The table below lists the band gap and mean nearest-neighbour distance of 12 crystals with the half-Heusler structure, all calculated with r2SCAN in GPAW 26.7.0.

| crystal | band gap (eV) | mean nearest-neighbour distance (Å) |
|---|---|---|
| KNaSe | 2.561 | 3.15 |
| NiRuSi | 0.000 | 2.37 |
| NaZnP | 1.060 | 2.63 |
| AlCuRu | 0.000 | 2.49 |
| InCuAu | 0.000 | 2.69 |
| TaFeBi | 1.171 | 2.62 |
| BaHF | 4.071 | 2.71 |
| NaZnAs | 0.336 | 2.71 |
| LiCdAs | 0.410 | 2.72 |
| InAgAu | 0.000 | 2.79 |
| MgCuSb | 0.000 | 2.68 |
| InAuBi | 0.000 | 2.96 |

We see no clear connection between band gap and mean nearest-neighbour distance across these crystals. The mean nearest-neighbour distance spans from 2.37 Å for NiRuSi up to 3.15 Å for KNaSe.